So what's in the table: 8 films that contain arsenic, with mean nearest-neighbour distance, band gap and surface energy for each, worked out using PBEsol in the unnamed code.

```
crystal           crystal structure    film  mean nearest-neighbour distance (Å)  band gap (eV)  surface energy (J/m²)
EuAl2GaAs(11-20)               P3m1   6.3 Å                                2.639          0.000                   0.87
Ta5As4(110)                    I4/m  20.8 Å                                2.622          0.000                   1.15
Ga5AsP4(010)                     Cm   5.8 Å                                2.347          0.263                   0.89
Nb2AsP(010)                      Pc  19.1 Å                                2.519          0.000                   2.18
In2SbAs(110)                  I-42d  13.4 Å                                2.675          0.525                   0.49
In4AsP3(11-20)                 P3m1  10.5 Å                                2.535          1.173                   0.57
GaIn2AsN2(010)                 Imm2   3.7 Å                                2.069          0.000                   0.61
AlAuAsBr(010)                    Cc  13.7 Å                                2.430          1.776                   0.31
```

Of all the crystals listed, Nb2AsP(010) comes out with the highest surface energy, 2.18 J/m², while AlAuAsBr(010) has the lowest, 0.31 J/m². Crystals with a higher surface energy mostly have a smaller band gap. It doesn't hold for Ga5AsP4(010) compared with GaIn2AsN2(010). Its surface energy is higher (0.89 J/m² against 0.61 J/m²), yet its band gap, at 0.263 eV, is larger than that of GaIn2AsN2(010), at 0.000 eV. Of the crystals listed, 3 contain phosphorus. Their surface energy averages 1.21 J/m², against 0.69 J/m² for the remaining ones.